# Computed values of density and volume per atom for crystals that contain gold

The table below lists the density and volume per atom of 9 crystals that contain gold, as I calculated them with PET-OMAD-S in UPET 0.3.1. Unlike the other columns, the mean atomic mass comes from the formula, not from the calculations.

| crystal | structure | mean atomic mass (u) | density (g/cm³) | volume per atom (Å³) |
|---|---|---|---|---|
| Na5AuSO2 | P4/mmm | 41.78 | 3.58 | 19.4 |
| Li3AuS2 | Ibam | 46.99 | 4.69 | 16.6 |
| ScAuSe2 | P3m1 | 99.97 | 6.63 | 25.0 |
| Ag3Au | Cu3Au type | 130.15 | 12.98 | 16.6 |
| Ag2AuSn | P3m1 | 132.85 | 11.73 | 18.8 |
| BeAu2 | I4/mmm | 134.32 | 15.98 | 14.0 |
| TiAu4 | I4/m | 167.15 | 16.86 | 16.5 |
| AgAu3 | I4/mmm | 174.69 | 17.21 | 16.9 |
| AgAu2Pt3 | Amm2 | 181.17 | 18.95 | 15.9 |

Of the crystals listed, AgAu2Pt3 has the highest density (18.95 g/cm³) and Na5AuSO2 the lowest density (3.58 g/cm³). I find that a higher mean atomic mass usually goes with a higher density here. One deviation concerns Ag2AuSn and Ag3Au: with 132.85 u against 130.15 u, Ag2AuSn has the higher mean atomic mass, yet its density, 11.73 g/cm³, is lower than the 12.98 g/cm³ of Ag3Au. The lower density of Ag2AuSn comes from the larger volume per atom: 18.8 Å³ for Ag2AuSn against 16.6 Å³ for Ag3Au. This more than makes up for the heavier atoms of Ag2AuSn. The 4 crystals that contain silver have a mean density of 15.22 g/cm³, the others one of 9.55 g/cm³.